### Survey of band gap, volume per atom and lattice parameter c across crystals of space group P2_1/c that contain arsenic

Listed below are the band gap, volume per atom and lattice parameter c of 10 crystals of space group P2_1/c that contain arsenic, as obtained from calculations at the r2SCAN level with VASP. The mean atomic mass is determined by the formula of each crystal and is therefore independent of the calculations.

<table>
<tr><th>crystal</th><th>band gap (eV)</th><th>volume per atom (Å³)</th><th>mean atomic mass (u)</th><th>c (Å)</th></tr>
<tr><td>BiAsO4</td><td>3.893</td><td>13.512</td><td>58</td><td>8.3175</td></tr>
<tr><td>MgAs4</td><td>0.338</td><td>23.402</td><td>65</td><td>8.0475</td></tr>
<tr><td>MgAs2P2</td><td>0.409</td><td>21.587</td><td>47</td><td>7.7999</td></tr>
<tr><td>RuAs4</td><td>0.271</td><td>18.875</td><td>80</td><td>7.5136</td></tr>
<tr><td>AgPbAsS3</td><td>1.584</td><td>23.612</td><td>81</td><td>7.3936</td></tr>
<tr><td>IrAs2</td><td>0.892</td><td>17.673</td><td>114</td><td>6.1928</td></tr>
<tr><td>PdPtAs4</td><td>0.000</td><td>18.162</td><td>100</td><td>6.0174</td></tr>
<tr><td>CoAs2</td><td>0.198</td><td>15.310</td><td>70</td><td>5.9358</td></tr>
<tr><td>NiPtAs4</td><td>0.000</td><td>17.024</td><td>92</td><td>5.8944</td></tr>
<tr><td>TaAsO</td><td>0.000</td><td>15.507</td><td>91</td><td>5.4895</td></tr>
</table>

The data suggest a general tendency: where the band gap is larger, the lattice parameter c is usually larger too. AgPbAsS3 and MgAs4 go against this tendency. AgPbAsS3 has the larger band gap of the two (1.584 eV against 0.338 eV). Yet its lattice parameter c is smaller: 7.3936 Å against 8.0475 Å. Another departure is seen for IrAs2 relative to RuAs4, where a larger band gap of 0.892 eV, against 0.271 eV, is accompanied by a lattice parameter c that is smaller (6.1928 Å as opposed to 7.5136 Å for RuAs4).